Here we turn to 9 crystals that contain indium, whose volume per atom and elastic constant C33 were calculated with PBEsol. All calculations were made in the unnamed plane-wave code, and the table below sets out the results.

| crystal | volume per atom (Å³) | C33 (GPa) |
|---|---|---|
| InTlTe2 (I4/mcm) | 31.5 | 62.0 |
| InCu3O2 (R-3m) | 15.4 | 85.0 |
| Ga4In3Sb7 (R3m) | 31.2 | 90.7 |
| AlIn2Sb2P (P3m1) | 29.5 | 99.9 |
| In5SbAs3P (R3m) | 28.9 | 100.0 |
| Ga2InP3 (I-4m2) | 21.8 | 120.3 |
| AlGa2In3As6 (P31m) | 25.4 | 127.5 |
| Sc2GaInO6 (R3) | 11.3 | 254.3 |
| AlInO3 (R-3c) | 9.9 | 302.0 |

On the whole, the elastic constant C33 is lower where the volume per atom is larger. This is a tendency, not a strict law. Compare In5SbAs3P with InCu3O2. The volume per atom is 28.9 Å³ for In5SbAs3P and 15.4 Å³ for InCu3O2, so that of In5SbAs3P is larger. Even so, the elastic constant C33 of In5SbAs3P, 100.0 GPa, is higher than that of InCu3O2, 85.0 GPa. If we separate the 3 crystals that contain oxygen from the rest, the mean elastic constant C33 is 213.8 GPa in the first group and 100.1 GPa in the second.